For 8 crystals of space group Pm that contain selenium, the minimum direct gap, lattice parameter b and density were calculated with r2SCAN using the unnamed plane-wave code, and the results are collected below.

| crystal | minimum direct gap (eV) | b (Å) | density (g/cm³) |
|---|---|---|---|
| Ga4SeS3 | 2.218 | 3.700 | 3.974 |
| SnPb3Te2Se2 | 0.649 | 4.461 | 7.353 |
| Al4SeS3 | 2.112 | 3.677 | 2.444 |
| Mg4Te3Se | 2.706 | 4.484 | 3.651 |
| PtPb3Te2Se2 | 0.504 | 4.670 | 8.304 |
| Zn4Te3Se | 1.332 | 4.239 | 5.545 |
| Cd4Te3Se | 0.933 | 4.560 | 5.633 |
| Mg2ZnCdSe4 | 2.149 | 4.185 | 4.329 |

The minimum direct gap is largest for Mg4Te3Se, at 2.706 eV, and smallest for PtPb3Te2Se2, at 0.504 eV. In most cases, the higher the density, the smaller the minimum direct gap. Compared with Al4SeS3, Ga4SeS3 has a higher density (3.974 g/cm³ versus 2.444 g/cm³) and yet a larger minimum direct gap (2.218 eV versus 2.112 eV).